**Comparing volume per atom and density among crystals of space group P-3m1**

For 15 crystals of space group P-3m1, we collect here the volume per atom and density as calculated with PBE using VASP. Unlike the other columns, the mean atomic mass comes from the formula alone rather than from the calculations.

| crystal | volume per atom (Å³) | mean atomic mass (u) | density (g/cm³) |
|---|---|---|---|
| SnBi2O | 23.4 | 138 | 9.78 |
| MgS | 18.3 | 28 | 2.56 |
| ZrIn2Te2 | 31.2 | 115 | 6.12 |
| Cu3O2 | 10.3 | 45 | 7.19 |
| Na2SrO2 | 15.7 | 33 | 3.51 |
| Li2Be3C2 | 11.4 | 9 | 1.35 |
| AlNi5 | 11.4 | 53 | 7.77 |
| MgO | 9.7 | 20 | 3.45 |
| Si3Sb2 | 23.5 | 66 | 4.64 |
| Mg2C3 | 9.5 | 17 | 2.97 |
| Bi3As2 | 30.1 | 155 | 8.59 |
| Pt2H3 | 10.8 | 79 | 12.05 |
| PdPt2Se6 | 25.5 | 108 | 7.01 |
| Ge2Bi2O | 30.6 | 116 | 6.29 |
| Sn3Cl2 | 37.8 | 85 | 3.75 |

Looking down the table, the crystals with a larger volume per atom mostly show a higher mean atomic mass as well. Still, there are departures from the trend, such as MgS and Pt2H3. Here MgS has the larger volume per atom, at 18.3 Å³ against 10.8 Å³, while its mean atomic mass is lower, at 28 u against 79 u.